Calculations with PET-OMat-S in UPET were carried out for 9 crystals of space group Imm2. The table gives the resulting mean nearest-neighbour distance and transverse speed of sound.

```
crystal	mean nearest-neighbour distance (Å)	transverse speed of sound (km/s)
CoNiCu2	2.484	2.73
Nb3AsP2	2.568	3.80
SrEuSi3Ge	2.623	2.56
AlGa4Sb5	2.691	2.42
TaNbN2	2.240	4.35
AlIn2Sb3	2.757	2.01
W7MoN8	2.174	3.65
ZnCdHgTe3	2.784	1.59
ZrV2CN2	2.070	4.55
```

The transverse speed of sound ranges from 1.59 km/s for ZnCdHgTe3 to 4.55 km/s for ZrV2CN2. In most cases, a crystal with a higher transverse speed of sound has a smaller mean nearest-neighbour distance. Nb3AsP2 and CoNiCu2 run against this tendency. Nb3AsP2 has the higher transverse speed of sound of the two (3.80 km/s against 2.73 km/s), yet its mean nearest-neighbour distance is larger (2.568 Å against 2.484 Å).